The density of states near the Fermi level, work function and net spin moment per atom of films that contain aluminium from calculation

For 7 films that contain aluminium, the density of states near the Fermi level, work function and net spin moment per atom were computed at the PBE level with SIESTA 5.4.2. The values are given in the table. The geometries were taken from an earlier relaxation with PBEsol.

| crystal | crystal structure | film | DOS within 0.2 eV of the Fermi level (states/eV per atom) | work function (eV) | net moment per atom (μB) |
|---|---|---|---|---|---|
| AlCo3B2(010) | – | 11 Å, Al at the surface | 0.670 | 2.9 | 0.1 |
| Ti2ZnAl(110) | – | 9 Å, Al at the surface | 0.842 | 4.4 | 0.2 |
| MnAl2ReSn2(001) | P-4m2 | 6.1 Å | 0.451 | 4.4 | 0.5 |
| AlCo(11-20) | WC type | 4.1 Å | 1.296 | 3.9 | 0.4 |
| AlFe(110) | CsCl type | 10.1 Å | 0.970 | 4.4 | 0.6 |
| MnAlAu2(110) | Heusler | 8.9 Å | 0.435 | 4.5 | 1.0 |
| MnAlGe(001) | P4/nmm | 11.7 Å | 0.462 | 4.5 | 0.7 |

In general, a larger net spin moment per atom went together with a larger work function, although not in every case. The comparison of AlCo(11-20) with Ti2ZnAl(110) ran counter to this: a net spin moment per atom of 0.4 μB against 0.2 μB came with a work function of 3.9 eV against 4.4 eV, so the work function of AlCo(11-20) was smaller. The largest net spin moment per atom in the table was found for MnAlAu2(110), at 1.0 μB, and the smallest for AlCo3B2(010), at 0.1 μB. A mean net spin moment per atom of 0.7 μB was found for the 3 crystals that contain manganese, and one of 0.3 μB for the rest.